### A look at bulk modulus and transverse speed of sound in crystals of space group P6_3/mmc

None of the numbers below were measured. The bulk modulus and transverse speed of sound of these 18 crystals of space group P6_3/mmc were calculated with PET-OMat-S in UPET 0.3.1.

```
crystal  bulk modulus (GPa)  transverse speed of sound (km/s)
C                       426                             12.21
VWN2                    362                              4.67
CrMoN2                  345                              4.85
MgCrN2                  240                              6.07
YNbN2                   215                              4.64
Nb2AlN                  183                              3.47
Ni2Sn                   150                              2.05
GaN                     133                              3.61
Al3Rh                   131                              3.24
TiCoSn                  130                              2.24
HfCu3                   129                              1.59
Hf2ZnC                  121                              2.54
ZrAs                    115                              3.06
CrNiGe                  114                              2.95
La2Ir2I                  57                              1.60
BaMoS3                   49                              1.89
CaMg2                    29                              2.81
Na2Pt                    29                              1.31
```

Of all the crystals here, C has the highest transverse speed of sound (12.21 km/s) and Na2Pt the lowest (1.31 km/s). A higher transverse speed of sound mostly comes with a higher bulk modulus.

Compare CaMg2 with HfCu3. CaMg2 has a higher transverse speed of sound, 2.81 km/s against 1.59 km/s, and still its bulk modulus, at 29 GPa, is lower than that of HfCu3, at 129 GPa. Likewise, ZrAs has a higher transverse speed of sound than Ni2Sn (3.06 km/s and 2.05 km/s respectively), yet its bulk modulus is lower: 115 GPa, compared with 150 GPa for Ni2Sn.